A comparison of crystals of space group Imm2 by band gaps

My calculations with RPBE in VASP gave the band gaps of the 11 crystals of space group Imm2 shown in the table. All structures were taken from an earlier relaxation with PBE. The mean atomic mass follows from the formula of each crystal and was not obtained from the calculations.

| crystal | mean atomic mass (u) | band gap (eV) |
|---|---|---|
| ScPb2SbO6 | 67.71 | 2.9 |
| ScPb2AsO6 | 63.03 | 2.6 |
| Al3AsP2 | 36.30 | 1.6 |
| ScPb2BiO6 | 76.43 | 1.5 |
| AlIn2AsP2 | 65.58 | 1.0 |
| AlGa2Sb3 | 88.62 | 0.3 |
| Si2Ge3Sn | 65.46 | 0.3 |
| AlIn2SbAs2 | 88.04 | 0.0 |
| ScTa3Re2 | 160.04 | 0.0 |
| Ta2AsP | 116.95 | 0.0 |
| TaNbWC3 | 82.29 | 0.0 |

The crystals ScPb2AsO6 2.6 eV, ScPb2SbO6 2.9 eV, ScPb2BiO6 1.5 eV differ only in one element, which moves down a group. Along this series the band gap does not change in one direction only. Crystals with a larger band gap mostly have a lower mean atomic mass, though this is a tendency and not a strict rule.

For ScPb2BiO6 and Si2Ge3Sn, the relation is reversed. The band gap of ScPb2BiO6 is larger (1.5 eV against 0.3 eV), but its mean atomic mass is higher (76.43 u against 65.46 u). A further exception in my data is ScPb2SbO6 compared with Al3AsP2. Although the band gap of ScPb2SbO6 is larger (2.9 eV, against 1.6 eV for Al3AsP2), its mean atomic mass is higher, at 67.71 u compared with 36.30 u. The mean band gap is 2.3 eV among the 3 crystals that contain lead and 0.4 eV among those that do not.